For this sheet I ran SevenNet-l3i5 calculations in SevenNet on 17 crystals that contain aluminium. The table gives the resulting Poisson's ratio, mean nearest-neighbour distance and Young's modulus.

```
crystal,structure,Poisson's ratio,mean nearest-neighbour distance (Å),Young's modulus (GPa)
TiAlPtRu,P4mm,0.3996,2.6226,145
V12AlSn3,Fm-3,0.3909,2.4894,102
Al2Cu2Ag,R3m,0.3669,2.6255,91
Ti2Al9NiPt3,R3,0.3655,2.5469,84
TiAl9Ni2Pt3,R3,0.3606,2.5201,102
Y4AlGaN6,Cm,0.3508,2.0766,102
MnAlFe2,Heusler,0.3440,2.4603,173
AlGa3Cu4O8,P-3m1,0.3339,1.9010,157
VAlGe,Fdd2,0.3317,2.6212,146
MgSc2ZnAl2O8,Imm2,0.2922,1.9761,201
Lu2YAlN4,R3m,0.2826,2.3013,233
YAlO3,R3,0.2770,1.9953,175
Sr4Al3GaGe4,P-6m2,0.2727,2.8114,58
AlFeBi2O6,R3,0.2655,2.0236,144
Hf3Nb3Al6C10,P-3m1,0.2611,2.1124,294
LaLuAl2O6,R3,0.2553,1.9875,241
AlFe3O6,R3,0.2099,1.9476,215
```

Crystals with a higher Young's modulus mostly have a smaller mean nearest-neighbour distance. The tendency does not hold for Hf3Nb3Al6C10 and AlGa3Cu4O8: although the Young's modulus of Hf3Nb3Al6C10 (294 GPa) is higher than that of AlGa3Cu4O8 (157 GPa), the mean nearest-neighbour distance of Hf3Nb3Al6C10 (2.1124 Å) is larger than that of AlGa3Cu4O8 (1.9010 Å).

Comparing MnAlFe2 with AlFeBi2O6 gives another exception: although MnAlFe2 has the higher Young's modulus, 173 GPa against 144 GPa, its mean nearest-neighbour distance (2.4603 Å) is larger than that of AlFeBi2O6 (2.0236 Å). Although TiAlPtRu and AlFeBi2O6 have nearly equal Young's moduli, 145 GPa and 144 GPa, their mean nearest-neighbour distances of 2.6226 Å and 2.0236 Å are clearly different. In this table Sr4Al3GaGe4 has the largest mean nearest-neighbour distance, 2.8114 Å, and AlGa3Cu4O8 the smallest, 1.9010 Å.